For 6 crystals of three elements we ran PBEsol calculations in Quantum ESPRESSO. The table shows the resulting net spin moment per atom, mean nearest-neighbour distance and density.

| crystal | net moment per atom (μB) | mean nearest-neighbour distance (Å) | density (g/cm³) |
|---|---|---|---|
| CoNiPt (Imm2) | 0.97 | 2.53 | 14.3 |
| LiCrF3 (P2_13) | 0.80 | 1.97 | 3.5 |
| CoCuPt2 (P-6m2) | 0.59 | 2.61 | 16.1 |
| MgMnO3 (I4/mcm) | 0.00 | 1.91 | 4.5 |
| CaCoCl5 (C2/c) | 0.11 | 2.30 | 3.0 |
| FeCoNi2 (P4/mmm) | 1.41 | 2.44 | 9.1 |

Crystals with a higher density tend to have a larger mean nearest-neighbour distance as well, though not in every case. Not every pair follows this. For MgMnO3 the density is 4.5 g/cm³ and the mean nearest-neighbour distance is 1.91 Å. For CaCoCl5 they are 3.0 g/cm³ and 2.30 Å. So the higher density here comes with the smaller mean nearest-neighbour distance.